# Films that contain gold: mean nearest-neighbour distance, net spin moment per atom, work function and surface energy

We calculate the mean nearest-neighbour distance, net spin moment per atom, work function and surface energy of 7 films that contain gold with PBE, using the unnamed code, and collect the results in the table below.

```
crystal          crystal structure   film  mean nearest-neighbour distance (Å)  net moment per atom (μB)  work function (eV)  surface energy (J/m²)
CuAuPtRu(110)                 Pmm2  9.0 Å                               2.5907                       0.1                 5.2                   1.38
CoCuAuPt(110)                 Pmm2  6.7 Å                               2.6028                       0.6                 5.1                   1.30
CoAu(110)                   P4/mmm  7.8 Å                               2.5747                       0.9                 4.9                   1.30
TiZn2Ni2Au(110)               P4mm  8.4 Å                               2.5070                       0.0                 4.5                   1.30
Ni2AgAu(010)                  C2/m  5.5 Å                               2.5183                       0.3                 4.5                   1.21
NiAu(10-10)                   R-3m  4.1 Å                               2.5092                       0.4                 5.1                   1.10
KEuAl2Au2(010)                  Cm  9.7 Å                               2.7753                       1.2                 3.2                   0.57
```

The net spin moment per atom ranges from 0.0 μB for TiZn2Ni2Au(110) to 1.2 μB for KEuAl2Au2(010). Crystals with a larger net spin moment per atom mostly have a larger mean nearest-neighbour distance as well. Compare NiAu(10-10) with CuAuPtRu(110): NiAu(10-10) has the larger net spin moment per atom, 0.4 μB against 0.1 μB, while its mean nearest-neighbour distance of 2.5092 Å is smaller than the 2.5907 Å of CuAuPtRu(110).